## Crystals of two elements: maximum zone-centre phonon frequency without LO shift and estimated Vickers hardness

The table lists the maximum zone-centre phonon frequency without LO shift and estimated Vickers hardness of 10 crystals of two elements. All values were calculated with PBEsol in the unnamed plane-wave code.

```
crystal    structure  max. phonon at Γ, no LO shift (cm⁻¹)  estimated Vickers hardness (GPa)
Sn3N4         P6_3/m                                760.68                              4.74
Ge3C            P3m1                                609.74                              7.32
Ge3C5          P-43m                                830.46                             27.55
InSb     zinc blende                                172.49                              3.15
Si5Sn7            C2                                413.51                              5.18
GaP             R-3m                                458.81                              7.91
Si5C7             C2                                961.04                             26.54
AlAs     zinc blende                                352.92                              5.96
Ge3N4         P6_3/m                                890.15                             12.04
Si3N4         P6_3/m                               1040.23                             17.80
```

Crystals with a higher maximum zone-centre phonon frequency without LO shift mostly have a higher estimated Vickers hardness as well. Sn3N4 has a higher maximum zone-centre phonon frequency without LO shift than GaP (760.68 cm⁻¹ against 458.81 cm⁻¹). Yet its estimated Vickers hardness is lower: 4.74 GPa against 7.91 GPa. The series Si3N4 17.80 GPa, Ge3N4 12.04 GPa, Sn3N4 4.74 GPa changes one element down a group. The estimated Vickers hardness decreases at each step. Of all the crystals, Ge3C5 has the highest estimated Vickers hardness. It is 27.55 GPa. At the other end stands InSb, with 3.15 GPa. On average, the estimated Vickers hardness is 20.47 GPa for the crystals that contain carbon, of which there are 3. It is 8.11 GPa for the rest.